Crystals that contain tantalum and their mean nearest-neighbour distance and formation energy

The mean nearest-neighbour distance and formation energy shown here for 14 crystals that contain tantalum were obtained by calculation, with r2SCAN+SOC as the method and the unnamed code as the program.

| crystal | mean nearest-neighbour distance (Å) | formation energy (eV/atom) |
|---|---|---|
| Hf3Ta5N8 (Amm2) | 2.21 | -1.44 |
| TiTaVN3 (P-6) | 2.01 | -1.33 |
| TaNb5N6 (P-6m2) | 2.21 | -1.30 |
| TaVN2 (P-6) | 1.98 | -1.27 |
| TaWN2 (P-6) | 2.06 | -0.76 |
| Ta4NbC4 (I4/m) | 2.14 | -0.75 |
| ZrTaSi (Fmmm) | 2.67 | -0.71 |
| TaMo3N4 (P-6m2) | 2.17 | -0.69 |
| TiTa2Ru3 (P4/mmm) | 2.69 | -0.52 |
| TaC (P-62m) | 2.16 | -0.23 |
| TaV2 (cubic Laves) | 2.65 | -0.13 |
| TaWMo4 (Cmmm) | 2.74 | -0.10 |
| TaNb5 (F-43m) | 2.86 | 0.13 |
| Hf6Ta (I4/mmm) | 3.10 | 0.13 |

The largest mean nearest-neighbour distance in the table belongs to Hf6Ta, at 3.10 Å, and the smallest to TaVN2, at 1.98 Å. The mean nearest-neighbour distance and the formation energy tend to move together. A larger mean nearest-neighbour distance usually comes with a higher formation energy, but not in every case. The tendency does not always hold. For Hf3Ta5N8 the mean nearest-neighbour distance is 2.21 Å, for TaWN2 it is 2.06 Å. The formation energy of Hf3Ta5N8 is -1.44 eV/atom, which is lower than the -0.76 eV/atom of TaWN2. A second exception concerns TaNb5N6 and Ta4NbC4. TaNb5N6 has the larger mean nearest-neighbour distance, 2.21 Å against 2.14 Å, yet its formation energy is lower than that of Ta4NbC4, -1.30 eV/atom against -0.75 eV/atom. A close match in mean nearest-neighbour distance does not guarantee one in formation energy. Hf3Ta5N8 and TaMo3N4, at 2.21 Å and 2.17 Å, have formation energies of -1.44 eV/atom and -0.69 eV/atom.